For each of 12 crystals of space group I4/mmm, the density of states near the Fermi level, density and formation energy were calculated with optB88-vdW, using SIESTA 5.4.2, and are entered in the table.

```
crystal   DOS within 0.2 eV of the Fermi level (states/eV per atom)  density (g/cm³)  formation energy (eV/atom)
ZrTa2C3                                                         0.3             11.5                      -0.855
Cd2Pd                                                           0.4              9.8                      -0.310
InAg3                                                           0.3              9.6                      -0.018
PdSn2                                                           0.5              8.2                      -0.233
BaMo2As2                                                        0.7              7.1                      -0.548
Ti2Pd                                                           0.7              7.0                      -0.478
BaFe2As2                                                        0.9              6.5                      -0.546
TiGe2                                                           0.9              6.3                      -0.180
BaCr2As2                                                        0.7              6.0                      -0.557
ZnSn2Se3                                                        0.1              5.7                      -0.487
ZrTi2C3                                                         0.1              5.4                      -0.977
SrGe2                                                           0.5              4.4                      -0.352
```

ZrTa2C3 has the highest density, at 11.5 g/cm³. SrGe2 has the lowest, at 4.4 g/cm³. Plotted against the formation energy, the density would show no clear pattern for these entries.